Table of density and lattice parameter a, crystals of space group Fm-3m that contain iron

The table lists the density and lattice parameter a of 10 crystals of space group Fm-3m that contain iron. All values were calculated with MEAM in LAMMPS.

```
crystal,density (g/cm³),a (Å)
FeNi3,8.54,5.65
FeCo3,8.56,5.65
Fe3Co,8.08,5.71
CrFe3,7.73,5.74
Cr3Fe,7.39,5.75
AlFe3,6.77,5.76
Fe3Pd,9.22,5.82
NbFe3,8.26,5.94
FeCoNi6,8.72,7.09
MnFeNi6,8.52,7.12
```

FeNi3 and MnFeNi6 have nearly the same density, 8.54 g/cm³ and 8.52 g/cm³. Their lattice parameter a differs clearly: 5.65 Å against 7.12 Å. No clear trend links the lattice parameter a to the density here. The 3 crystals that contain nickel have a mean lattice parameter a of 6.62 Å. The rest average 5.77 Å.